Using HSE06 as implemented in the unnamed code, we computed the formation energies of 6 crystals of the CsCl type. The table below summarizes these values. Unlike the other columns, the mean atomic mass comes from the formula rather than from the calculations.

| crystal | mean atomic mass (u) | formation energy (eV/atom) |
|---|---|---|
| TiCo | 53 | -0.10 |
| CoGa | 64 | -0.12 |
| LiH | 4 | -0.21 |
| SrTe | 108 | -1.70 |
| BaO | 77 | -2.24 |
| CaO | 28 | -2.50 |

Of all the entries, TiCo reaches the highest formation energy, -0.10 eV/atom, whereas CaO shows the lowest, -2.50 eV/atom. Within this table, the formation energy and the mean atomic mass show no clear relation to each other.